**Computed gap between filled and empty levels and maximum atomic spin moment for point defects in crystals that contain bromine**

This table lists 9 point defects in crystals that contain bromine with their gap between filled and empty levels and maximum atomic spin moment. All values were calculated with PBEsol in VASP 6.6.1. For the crystal structures, a prior relaxation with PBE was used.

| crystal | crystal structure | defect | gap between filled and empty levels (eV) | max. spin moment of an atom (μB) |
|---|---|---|---|---|
| RbKIBr | P4/mmm | I vacancy, cell of 31 atoms | 0.114 | 0.01 |
| Na2BrCl | R-3m | Cl vacancy, cell of 27 atoms | 0.077 | 0.01 |
| CaPdBr6 | R-3 | Ag-doped, cell of 32 atoms | 0.000 | 0.20 |
| CsBr | I4/mmm | H interstitial, −1.5% biaxial strain in the (001) plane, cell of 33 atoms | 2.166 | 0.33 |
| AuBr | Fddd | Te-doped, +2% biaxial strain in the (110) plane, cell of 32 atoms | 0.498 | 0.37 |
| LiBr | I4/mmm | Te-doped, +2% biaxial strain in the (001) plane, cell of 32 atoms | 0.000 | 0.37 |
| K2PdBr4 | P4/mmm | Se-doped, cell of 28 atoms | 0.078 | 0.38 |
| NaBr | rock salt | Te-doped, cell of 32 atoms | 0.000 | 0.40 |
| CsK3Br4 | Im-3m | 6.25% Se | 0.198 | 0.48 |

Between maximum atomic spin moment and gap between filled and empty levels there is no evident trend across the listed crystals.